For 9 crystals of four elements, the degree of spin polarisation near the Fermi level, net spin moment per atom and density of states near the Fermi level were calculated with PBEsol, using GPAW 26.7.0. The results are given in the following table. Unlike the other columns, the mean atomic mass was not calculated but derived from the formula.

| crystal | degree of spin polarisation (%) | net moment per atom (μB) | DOS within 0.2 eV of the Fermi level (states/eV per atom) | mean atomic mass (u) |
|---|---|---|---|---|
| VCuCl2F (P2/m) | 100.0 | 0.6 | 0.4 | 41 |
| Co3NiSiGe (P3m1) | 9.2 | 0.2 | 0.8 | 56 |
| MnNiSeS (Pmc2_1) | 78.6 | 0.8 | 0.4 | 56 |
| Nb2CrWN4 (Amm2) | 52.1 | 0.2 | 0.4 | 60 |
| Cr2AuBiO6 (Pmm2) | 99.3 | 0.4 | 0.3 | 61 |
| TiAl3CoW (Amm2) | 21.4 | 0.1 | 0.7 | 62 |
| HfVRuN3 (I4mm) | 35.7 | 0.1 | 0.7 | 62 |
| Fe2CoNi4Pt (Pmm2) | 50.6 | 1.3 | 0.7 | 75 |
| Al4CoNiPt2 (I4mm) | 10.5 | 0.1 | 0.4 | 77 |

A higher density of states near the Fermi level mostly goes together with a lower degree of spin polarisation near the Fermi level in this table. An exception is found in Fe2CoNi4Pt and Al4CoNiPt2: the density of states near the Fermi level of Fe2CoNi4Pt is higher (0.7 states/eV per atom against 0.4 states/eV per atom), but its degree of spin polarisation near the Fermi level of 50.6 % is higher than the 10.5 % of Al4CoNiPt2. The highest degree of spin polarisation near the Fermi level in the table is that of VCuCl2F, at 100.0 %, and the lowest is that of Co3NiSiGe, at 9.2 %.